Calculations with mBJ in VASP 6.6.1 were performed for 19 point defects in crystals that contain nitrogen, and the resulting maximum atomic spin moment and maximum gap near the Fermi level are collected in the table below. All calculations were performed on structures previously relaxed with r2SCAN.

| crystal | crystal structure | defect | max. spin moment of an atom (μB) | max. gap near the Fermi level (eV) |
|---|---|---|---|---|
| Si2N2O | Cmc2_1 | Si vacancy, cell of 29 atoms | 0.75 | 3.2 |
| Al2GaB3N6 | P31m | B vacancy, cell of 35 atoms | 0.55 | 3.2 |
| GaAl3N4 | Pm | O-doped, cell of 32 atoms | 0.13 | 3.0 |
| B6PN5 | R3 | B-on-P antisite, cell of 48 atoms | 0.55 | 3.0 |
| Al2Ga3N5 | I-4m2 | 25% Zn | 0.18 | 3.0 |
| Zr3Si3N8 | R3 | N interstitial, cell of 29 atoms | 0.16 | 3.0 |
| Si5GeN8 | Pm | 12.5% C | 0.40 | 2.7 |
| Al3InN4 | P-43m | Fe-doped, cell of 32 atoms | 3.88 | 2.4 |
| Zn3MoN4 | Pmn2_1 | O-doped, cell of 32 atoms | 0.72 | 2.2 |
| Si2GeN4 | R3m | C-doped, cell of 28 atoms | 0.39 | 2.2 |
| Ga2B3N5 | Cm | Ga vacancy (site 2 of 2), cell of 29 atoms | 0.59 | 2.0 |
| Si5SnN8 | Pm | 6.25% O | 0.34 | 2.0 |
| Al2GaN3 | Cm | Al vacancy (site 4 of 4), cell of 35 atoms | 0.55 | 1.9 |
| Si3Sn3N8 | Pm | Al-doped, cell of 28 atoms | 0.36 | 1.7 |
| Ti5SiN8 | I-4 | Ga-doped, cell of 28 atoms | 0.10 | 1.6 |
| Ca3LiMgB3N6 | R-3m | C-doped, cell of 28 atoms | 0.31 | 1.5 |
| Ti2N2O | Cc | 8.33% C | 0.35 | 1.5 |
| GaInN2 | I-42d | Ga vacancy, cell of 31 atoms | 0.54 | 0.7 |
| MgTiN2 | Pnma | 25% V | 0.79 | 0.4 |

The values of the maximum atomic spin moment and of the maximum gap near the Fermi level show no evident relation to each other in this table. The largest maximum atomic spin moment in the table is found for Fe-doped Al3InN4 (3.88 μB), the smallest for Ga-doped Ti5SiN8 (0.10 μB). Although the maximum atomic spin moment of the B-on-P antisite in B6PN5 (0.55 μB) is close to that of the Ga vacancy in GaInN2 (0.54 μB), their maximum gap near the Fermi level differs clearly: 3.0 eV against 0.7 eV.